The table below lists the lattice parameter b, mean nearest-neighbour distance and lattice parameter c of 9 crystals of space group Pbam. All values were calculated with SevenNet-l3i5 in SevenNet.

\begin{tabular}{lrrr}
\hline
crystal & b (Å) & mean nearest-neighbour distance (Å) & c (Å) \\
\hline
Pb3O4 & 10.137 & 2.2599 & 3.50 \\
TiCd2O4 & 10.150 & 2.0812 & 3.09 \\
HfCd2O4 & 10.398 & 2.1480 & 3.23 \\
Zn2SiO4 & 9.448 & 1.8723 & 2.82 \\
Cd2SiO4 & 9.720 & 1.9653 & 2.96 \\
Cd2SnO4 & 10.121 & 2.1636 & 3.25 \\
Mg2SiO4 & 8.858 & 1.8860 & 2.84 \\
Sr2ZrO4 & 10.331 & 2.2479 & 3.42 \\
BaTa2O6 & 10.626 & 2.0334 & 3.95 \\
\hline
\end{tabular}

Crystals with a larger mean nearest-neighbour distance mostly have a larger lattice parameter c as well, although this is a tendency and not a strict rule. Cd2SnO4 departs from this tendency: its mean nearest-neighbour distance is larger than that of BaTa2O6 (2.1636 Å against 2.0334 Å), yet its lattice parameter c is smaller (3.25 Å against 3.95 Å).